## Computed minimum direct gap, formation energy and mean nearest-neighbour distance for crystals that contain aluminium

The table lists the minimum direct gap, formation energy and mean nearest-neighbour distance of 7 crystals that contain aluminium, calculated with r2SCAN in VASP 6.6.1.

```
crystal,structure,minimum direct gap (eV),formation energy (eV/atom),mean nearest-neighbour distance (Å)
YAlO3,Pnma,6.259,-3.704,1.972
YAl3O6,R3,5.894,-3.427,1.903
LaAlS3,R-3c,1.780,-1.814,2.489
GaAl3N4,P-4m2,3.937,-1.418,1.898
YAl5N6,P4/mmm,1.050,-1.330,1.968
InAlN2,Cm,1.607,-0.824,1.954
Al2Te3,I4_1md,2.328,-0.541,2.607
```

The highest formation energy belongs to Al2Te3 (−0.541 eV/atom), the lowest to YAlO3 (−3.704 eV/atom). A higher formation energy tends to go with a smaller minimum direct gap in this table. The tendency does not hold between Al2Te3 and YAl5N6: the formation energy is −0.541 eV/atom for Al2Te3 and −1.330 eV/atom for YAl5N6, but the minimum direct gap is 2.328 eV for Al2Te3 and 1.050 eV for YAl5N6, so Al2Te3 has the larger minimum direct gap. Among the 3 crystals that contain yttrium, the mean formation energy is −2.820 eV/atom, against −1.149 eV/atom for all other entries.